### Mean nearest-neighbour distance, minimum optical phonon frequency, maximum zone-centre phonon frequency without LO shift and density of crystals that contain tin

Calculations with PET-MAD-S 1.6 in UPET provide the mean nearest-neighbour distance, minimum optical phonon frequency, maximum zone-centre phonon frequency without LO shift and density of the 13 crystals that contain tin shown in the table below.

```
crystal,mean nearest-neighbour distance (Å),min. optical phonon at Γ (cm⁻¹),"max. phonon at Γ, no LO shift (cm⁻¹)",density (g/cm³)
Zr3Ge4Sn (P3m1),2.6407,-53.16,267.07,5.3
Cs2BaSnBr2Cl4 (I4/mmm),3.0970,-45.07,248.32,3.4
SiSn (Pmm2),2.5586,49.69,414.19,4.5
MgSnCS (R3m),2.2187,102.68,672.50,3.8
K2SnI6 (Fm-3m),3.1407,-36.00,162.31,4.2
Si3Ge4Sn3 (Cm),2.5000,57.46,376.33,4.8
Sn4PbSe5 (I4/mmm),3.0006,-46.46,149.09,6.4
Mo2Sn2N5F5 (Pm),1.9238,-585.37,1083.54,4.7
SiSnPb (Pm),2.6191,27.18,415.00,6.2
HfW2SnTe8 (C2/m),2.7900,-136.17,195.53,7.7
Cu2ZnSnSe4 (I-42m),2.4409,61.23,215.54,5.6
Na2SnPbI6 (P4/mmm),3.3688,-89.41,128.92,3.9
Si3Sn4Pb9 (P3m1),2.7813,12.93,406.58,7.1
```

As a rule, though with some exceptions, the crystals with a higher maximum zone-centre phonon frequency without LO shift are those with a smaller mean nearest-neighbour distance. Si3Sn4Pb9 departs from this trend. Its maximum zone-centre phonon frequency without LO shift is higher than that of Cu2ZnSnSe4 (406.58 cm⁻¹ against 215.54 cm⁻¹), yet its mean nearest-neighbour distance is larger (2.7813 Å against 2.4409 Å).

The comparison of Cs2BaSnBr2Cl4 with HfW2SnTe8 likewise departs from the trend. Here Cs2BaSnBr2Cl4 exhibits the higher maximum zone-centre phonon frequency without LO shift (248.32 cm⁻¹ versus 195.53 cm⁻¹), yet its mean nearest-neighbour distance of 3.0970 Å is larger than the 2.7900 Å found for HfW2SnTe8. The mean nearest-neighbour distance is largest for Na2SnPbI6, at 3.3688 Å, and smallest for Mo2Sn2N5F5, at 1.9238 Å.

By the usual convention, imaginary phonon frequencies appear in the table as negative numbers. Any such entry signals that the structure is unstable in this arrangement.